The table lists the substitution energy and density of states near the Fermi level of 16 point defects in crystals that contain carbon. The values were calculated with LDA in VASP 6.6.1.

```
crystal    crystal structure                                                             defect  substitution energy (eV)  DOS within 0.4 eV of the Fermi level (states/eV per atom)
Si6Ge5C                   Cm                                         Sn-doped, cell of 36 atoms                      0.54                                                      0.103
Si3Ge2C                I-4m2                                          N-doped, cell of 30 atoms                     -2.52                                                      0.169
SiC                   I4/mmm   B-doped, +2% biaxial strain in the (001) plane, cell of 32 atoms                      0.92                                                      0.170
NbW2C2N                 P3m1                                          P-doped, cell of 24 atoms                      3.02                                                      0.197
Hf3CN2                 P-3m1                                          B-doped, cell of 24 atoms                      1.12                                                      0.255
TaNb2C3                 Immm  Bi-doped, +2% biaxial strain in the (001) plane, cell of 30 atoms                      7.07                                                      0.305
ZrHfCN                  P3m1                                          S-doped, cell of 36 atoms                      1.81                                                      0.314
Hf2InC              P6_3/mmc                                         Si-doped, cell of 32 atoms                      3.08                                                      0.317
HfTi2CN2               P-3m1                                          V-doped, cell of 24 atoms                      1.32                                                      0.328
TiTaNbC3                P3m1                                          V-doped, cell of 24 atoms                      0.63                                                      0.351
MoSiC2                  P3m1                                          P-doped, cell of 32 atoms                     -0.31                                                      0.382
ZrVC2                 P4/mmm                                          N-doped, cell of 32 atoms                     -2.67                                                      0.399
Ti2Nb2CN3             I4/mmm                                          P-doped, cell of 32 atoms                      3.62                                                      0.423
TiTa3C3                  R3m                                         Nb-doped, cell of 28 atoms                      0.03                                                      0.429
Ti4VCrC4                C2/m                                          B-doped, cell of 30 atoms                      0.69                                                      0.555
Nb2Cr2CN                P4mm                                         Co-doped, cell of 24 atoms                      0.64                                                      0.567
```

Of the crystals in the table, Bi-doped TaNb2C3 has the highest substitution energy, at 7.07 eV. N-doped ZrVC2 has the lowest, at -2.67 eV. Knowing the substitution energy of a crystal in this table says little about its density of states near the Fermi level. Averaged over the 5 crystals that contain niobium, the substitution energy is 3.00 eV. Averaged over the others, it is 0.36 eV. The substitution energy is almost equal for V-doped TiTaNbC3 (0.63 eV) and Co-doped Nb2Cr2CN (0.64 eV). The density of states near the Fermi level is not: 0.351 states/eV per atom against 0.567 states/eV per atom.

Only neutral defects are considered. The pure elements serve as the source and sink of the exchanged atoms.